# Table of mean nearest-neighbour distance and band gap for crystals that contain gold

I ran N12 calculations in VASP 6.6.1 for 14 crystals that contain gold, and the table collects the resulting mean nearest-neighbour distance and band gap.

\begin{tabular}{lrr}
\hline
crystal & mean nearest-neighbour distance (Å) & band gap (eV) \\
\hline
MgAu2GeSe4 (I-42m) & 2.4732 & 0.00 \\
AlGaAu2O4 (R-3m) & 1.9863 & 0.47 \\
Al2AgAuS4 (I-4) & 2.3077 & 1.75 \\
AlAuTe2 (I-42d) & 2.6508 & 0.37 \\
AuRh (P4/mmm) & 2.7856 & 0.00 \\
LuAuO2 (P6\_3/mmc) & 2.0714 & 2.55 \\
AlAuS2 (I-42d) & 2.3051 & 1.23 \\
AlCd2AuSe4 (I-42m) & 2.4824 & 0.31 \\
Ni3AuSn2 (P6/mmm) & 2.5758 & 0.00 \\
MgAl2AgAu2 (P-3m1) & 2.6950 & 0.00 \\
Au3Pd (I4/mmm) & 2.8524 & 0.00 \\
ScAuO2 (P6\_3/mmc) & 2.0522 & 1.98 \\
In3AuP2Te2 (P-4m2) & 2.6167 & 0.00 \\
AlInAu2O4 (R-3m) & 2.0426 & 0.19 \\
\hline
\end{tabular}

Splitting the table helps here: the 4 crystals that contain oxygen average 1.30 eV in band gap, the others 0.37 eV. The band gap and the mean nearest-neighbour distance broadly run in opposite directions here. A larger band gap usually means a smaller mean nearest-neighbour distance, though not in every case.

The trend does not hold everywhere. Al2AgAuS4 has a larger band gap than AlInAu2O4 (1.75 eV vs. 0.19 eV), and still its mean nearest-neighbour distance (2.3077 Å) is larger than that of AlInAu2O4 (2.0426 Å). Another exception shows up when AlAuTe2 is compared with MgAu2GeSe4. The band gap of AlAuTe2 is larger, 0.37 eV against 0.00 eV, yet its mean nearest-neighbour distance is larger: 2.6508 Å for AlAuTe2 and 2.4732 Å for MgAu2GeSe4.